The table lists the mean nearest-neighbour distance and band gap of 14 crystals that contain sodium. All values were calculated with optB88-vdW in SIESTA 5.4.2.

```
crystal             mean nearest-neighbour distance (Å)  band gap (eV)
NaBiO3 (R-3)                                       2.20            0.8
NaLuO2 (I4_1/amd)                                  2.26            4.0
Na2Au (I4/mcm)                                     2.99            0.0
Na6ZnSb2 (C2/m)                                    3.05            0.0
BaNaZrTaO6 (F-43m)                                 2.20            2.6
NaLiTaNbO6 (C2)                                    2.01            3.7
Na5Ag3O4 (I4/mmm)                                  2.19            0.3
NaSb (NiAs type)                                   3.00            0.0
Na2SnCl6 (Fm-3m)                                   2.71            1.7
NaInBr4 (P3m1)                                     2.92            0.0
NaAs (P4/mmm)                                      3.04            0.0
Na3As (Fm-3m)                                      3.08            0.2
BaNaZrNbO6 (F-43m)                                 2.20            2.2
NaF (rock salt)                                    2.33            6.2
```

Of all crystals in the table, Na3As has the largest mean nearest-neighbour distance, at 3.08 Å. The smallest mean nearest-neighbour distance belongs to NaLiTaNbO6, at 2.01 Å. A larger band gap usually means a smaller mean nearest-neighbour distance in this table. The link is a tendency, not an exact one. Compare NaF with Na5Ag3O4. The band gap of NaF is larger, 6.2 eV against 0.3 eV. But the mean nearest-neighbour distance of NaF is larger, 2.33 Å against 2.19 Å.